### Defect formation energy and gap between filled and empty levels of oxygen vacancies

Below, 6 oxygen vacancies are listed together with their defect formation energy and gap between filled and empty levels. All values were obtained from calculations with LDA in ABINIT 10.8.3.

```
crystal    crystal structure                                                    defect  defect formation energy (eV)  gap between filled and empty levels (eV)
YScTa2O8                  P2  O vacancy (next to 1 Sc, 1 Ta and 1 Y), cell of 23 atoms                          7.29                                     0.684
YNbO4                   P2_1   O vacancy (next to 2 Nb, 4 O and 2 Y), cell of 23 atoms                          5.81                                     0.096
Al2GaInO6                 Cm       O vacancy (next to 3 Al and 1 Ga), cell of 29 atoms                          5.71                                     1.990
Mg2SiGeO6                 R3                 O vacancy (site 2 of 2), cell of 39 atoms                          5.60                                     3.512
SiGeO4                  P2_1                 O vacancy (site 4 of 4), cell of 23 atoms                          4.30                                     4.339
K3TaSb2O9              P-3m1                O vacancy (next to 2 Sb), cell of 29 atoms                          3.44                                     0.025
```

With 7.29 eV, the defect formation energy of the O vacancy in YScTa2O8 is the highest in the table. That of the O vacancy in K3TaSb2O9, 3.44 eV, is the lowest. No clear relation between the defect formation energy and the gap between filled and empty levels is apparent in this table. The O vacancy in YNbO4 and the O vacancy in Al2GaInO6 are nearly alike in defect formation energy (5.81 eV and 5.71 eV) yet differ clearly in gap between filled and empty levels (0.096 eV and 1.990 eV).